Calculated maximum gap near the Fermi level and defect formation energy of lithium interstitials in crystals that contain oxygen

Below are the maximum gap near the Fermi level and defect formation energy of 10 lithium interstitials in crystals that contain oxygen, each obtained from a PBEsol calculation in ABINIT 10.8.3.

```
crystal    crystal structure                             defect  max. gap near the Fermi level (eV)  defect formation energy (eV)
Li2WSnO6                  R3  Li interstitial, cell of 41 atoms                               2.702                          -1.0
Al2GaInO6                 R3  Li interstitial, cell of 41 atoms                               2.945                           0.8
NaHO                    Pbcm  Li interstitial, cell of 25 atoms                               3.142                           1.2
SiGeN2O                 P2_1  Li interstitial, cell of 31 atoms                               3.443                           0.4
SiO2                  P3_121  Li interstitial, cell of 28 atoms                               5.421                           1.3
Si2GeO6                   C2  Li interstitial, cell of 37 atoms                               3.412                           0.0
BSbO4                    I-4  Li interstitial, cell of 25 atoms                               1.599                          -2.7
Li8PbO6                  R-3  Li interstitial, cell of 31 atoms                               2.464                          -0.2
In2SiGeO7                 Cm  Li interstitial, cell of 34 atoms                               2.462                          -0.7
SnO2                P4_2/mnm  Li interstitial, cell of 25 atoms                               0.958                          -1.0
```

A larger maximum gap near the Fermi level mostly goes with a higher defect formation energy in this table. Compare the Li interstitial in SiGeN2O and the Li interstitial in NaHO: maximum gap near the Fermi level 3.443 eV against 3.142 eV, defect formation energy 0.4 eV against 1.2 eV. Despite the larger maximum gap near the Fermi level, the Li interstitial in SiGeN2O has the lower defect formation energy. The Li interstitial in SiO2 has the highest defect formation energy in the table (1.3 eV), and the Li interstitial in BSbO4 has the lowest defect formation energy (-2.7 eV).